This section looks at 16 point defects in crystals that contain nitrogen. For each of them, the density of states near the Fermi level and substitution energy were calculated with PBEsol, using VASP 6.6.1.

```
crystal    crystal structure                      defect  DOS within 0.4 eV of the Fermi level (states/eV per atom)  substitution energy (eV)
WN                   WC type  Nb-doped, cell of 36 atoms                                                       0.49                    −2.351
In2AsN                  P3m1   S-doped, cell of 36 atoms                                                       0.17                    −1.879
Ti4Al2CN               P-3m1  Si-doped, cell of 32 atoms                                                       0.42                    −0.439
ZrHfN2                 P-3m1  Ti-doped, cell of 32 atoms                                                       0.27                     0.509
Zr8C3N5                   Cm   B-doped, cell of 48 atoms                                                       0.28                     0.928
Zr2HfCN2               P-3m1   B-doped, cell of 24 atoms                                                       0.27                     0.953
ZrHfTi2N4             I4/mmm  Ta-doped, cell of 32 atoms                                                       0.42                     1.468
ZrN                NiAs type   C-doped, cell of 36 atoms                                                       0.34                     2.059
Ti2InN3                P-3m1   C-doped, cell of 24 atoms                                                       0.28                     2.136
Ti2NbN3               I4/mmm   W-doped, cell of 30 atoms                                                       0.43                     2.152
NbN                  WC type   S-doped, cell of 36 atoms                                                       0.11                     2.169
Zr2HfTiN2               Amm2   B-doped, cell of 24 atoms                                                       0.53                     2.875
ZrTi4N5                 I4/m  Mo-doped, cell of 40 atoms                                                       0.41                     2.933
Ti2AlN              P6_3/mmc   B-doped, cell of 32 atoms                                                       0.44                     3.205
Zr4CN3                  P2/m  Se-doped, cell of 32 atoms                                                       0.27                     3.675
Zr2Hf2CN3                R3m  Bi-doped, cell of 32 atoms                                                       0.27                     7.072
```

In this table, there is no clear relation between the substitution energy and the density of states near the Fermi level. The density of states near the Fermi level of W-doped Ti2NbN3 is 0.43 states/eV per atom and that of S-doped NbN is 0.11 states/eV per atom, a clear difference, even though their substitution energy is nearly the same (2.152 eV and 2.169 eV). The substitution energy ranges from −2.351 eV for Nb-doped WN up to 7.072 eV for Bi-doped Zr2Hf2CN3.

Each defect is treated as neutral, and its energy is calculated for atoms exchanged with the pure elements.